Using Quantum ESPRESSO at the PBE level, I obtained the substitution energy, maximum gap near the Fermi level and distance to the site's neighbours for 6 tin-doped crystals that contain oxygen, as tabulated below.

```
crystal    crystal structure                      defect  substitution energy (eV)  max. gap near the Fermi level (eV)  mean distance to neighbours (Å)
Tl3AsO4                 P6_3  Sn-doped, cell of 32 atoms                      1.85                                 2.5                            1.984
BaTiO3                   R3m  Sn-doped, cell of 35 atoms                      4.75                                 2.7                            2.075
Li2TaNbO6                 R3  Sn-doped, cell of 40 atoms                      6.25                                 3.5                            2.077
GaInO3                   R-3  Sn-doped, cell of 40 atoms                      1.22                                 1.3                            2.106
Zn2CdO3                 P3m1  Sn-doped, cell of 24 atoms                     -0.48                                 0.4                            2.160
BiFeO3                   R3c  Sn-doped, cell of 30 atoms                      0.10                                 0.6                            2.162
```

In general, the distance to the site's neighbours is smaller where the maximum gap near the Fermi level is larger, although the trend is not strict. An exception is found for Sn-doped Li2TaNbO6 and Sn-doped Tl3AsO4: the maximum gap near the Fermi level of Sn-doped Li2TaNbO6 is larger (3.5 eV against 2.5 eV), yet its distance to the site's neighbours is larger (2.077 Å against 1.984 Å). At the upper end of the distance to the site's neighbours values lies Sn-doped BiFeO3 with 2.162 Å. At the lower end lies Sn-doped Tl3AsO4 with 1.984 Å. The energies I report are for neutral defects, where the exchanged atoms come from or go to the pure elements.